# Calculated elastic constant C11 and Young's modulus of crystals that contain lanthanum

This table covers 6 crystals that contain lanthanum. Its columns give the elastic constant C11 and Young's modulus, computed with CHGNet 0.3.0 using the chgnet package. The mean atomic mass is not a calculated result. It follows directly from the formula.

\begin{tabular}{lrrrr}
\hline
crystal & structure & C11 (GPa) & mean atomic mass (u) & Young's modulus (GPa) \\
\hline
LaN & rock salt & 173.63 & 76.5 & 98.7 \\
LaAs & rock salt & 93.39 & 106.9 & 32.4 \\
LaBi & rock salt & 82.05 & 173.9 & 24.4 \\
LaP & rock salt & 113.52 & 84.9 & 44.9 \\
LaIn3 & Cu3Au type & 48.44 & 120.8 & 9.6 \\
LaSb & rock salt & 51.51 & 130.3 & 13.8 \\
\hline
\end{tabular}

In this table the order by Young's modulus is the order by elastic constant C11. There is no exception.